Below are 16 films that contain oxygen with their band gap and ionisation energy, calculated with PBE using VASP. The crystal structures were relaxed beforehand with PBEsol.

| crystal | crystal structure | film | band gap (eV) | ionisation energy (eV) |
|---|---|---|---|---|
| ZrGeO4(001) | I4_1/a | 5.3 Å | 3.7 | 7.36 |
| Cu2O(111) | Pn-3m | 7.3 Å | 0.6 | 4.83 |
| BaCO3(100) | C2/m | 6.7 Å | 3.9 | 5.34 |
| LaTaSi2O8(100) | I-4m2 | 6.9 Å | 3.2 | 7.21 |
| HfSO(001) | P2_13 | 11.3 Å | 2.1 | 5.03 |
| SiO2(110) | rutile | 14.8 Å | 3.9 | 7.87 |
| Sr2ZrTiO6(100) | I4/m | 11.2 Å | 3.0 | 6.11 |
| La2O3(11-20) | P-3m1 | 3.9 Å | 2.7 | 4.03 |
| Ag2O(111) | – | 11 Å, O at the surface | 0.4 | 4.97 |
| CsRbO2(100) | Imm2 | 6.3 Å | 0.6 | 1.93 |
| Mg5Zn2O7(100) | C2/m | 9.4 Å | 2.0 | 4.60 |
| GeSnO4(010) | Cmmm | 9.8 Å | 1.0 | 7.12 |
| Sb2PClO(100) | P4/nmm | 3.9 Å | 0.8 | 4.91 |
| Sc2TeSeO(11-20) | R3m | 3.7 Å | 1.4 | 5.57 |
| ZrTiO4(001) | I4_1/a | 10.4 Å | 3.0 | 7.35 |
| Li2ScInO4(100) | I-4m2 | 6.4 Å | 2.6 | 5.25 |

On the whole, the ionisation energy and the band gap rise together, though not in every case. GeSnO4(010) and La2O3(11-20) run the other way. The ionisation energy of GeSnO4(010), at 7.12 eV, is higher than the 4.03 eV of La2O3(11-20), yet the band gap of GeSnO4(010) is smaller, at 1.0 eV against 2.7 eV. The ionisation energy of HfSO(001) (5.03 eV) is close to that of Ag2O(111) (4.97 eV). Their band gap, however, differs clearly, at 2.1 eV against 0.4 eV.